Calculations with PBEsol, carried out in the unnamed code, yielded the formation energy, electron–phonon coupling constant, phonon-limited resistivity at 300 K and volume per atom of the 9 crystals that contain hafnium shown in the table.

```
crystal	structure	formation energy (eV/atom)	electron–phonon coupling λ	resistivity from phonons at 300 K (μΩ cm)	volume per atom (Å³)
Hf4CN2	I4/mmm	-1.39	0.623	31.83	13.31
HfTi3N4	Pmmm	-1.89	0.686	19.55	9.90
Hf2Au	I4/mmm	-0.45	0.323	27.45	19.83
HfTi2N3	I4/mmm	-1.88	0.760	24.10	10.14
Hf2InN	P6_3/mmc	-1.13	0.329	23.05	16.41
HfTi2NbN4	P-6m2	-1.68	0.535	34.07	10.14
ZrHfNb2N4	P3m1	-1.57	0.556	53.41	10.99
Zr2HfC3	P-3m1	-0.96	0.175	15.77	12.55
HfRh3	Cu3Au type	-0.73	0.379	11.51	14.77
```

A higher formation energy is in general accompanied by a larger volume per atom. The tendency is not followed by Zr2HfC3 and Hf4CN2. Although the formation energy of Zr2HfC3 is higher (−0.96 eV/atom against −1.39 eV/atom), its volume per atom is smaller than that of Hf4CN2 (12.55 Å³ against 13.31 Å³). With −0.45 eV/atom, the formation energy of Hf2Au is the highest in the table. That of HfTi3N4, −1.89 eV/atom, is the lowest. The mean formation energy is −1.59 eV/atom among the 6 crystals that contain nitrogen and −0.71 eV/atom among the others.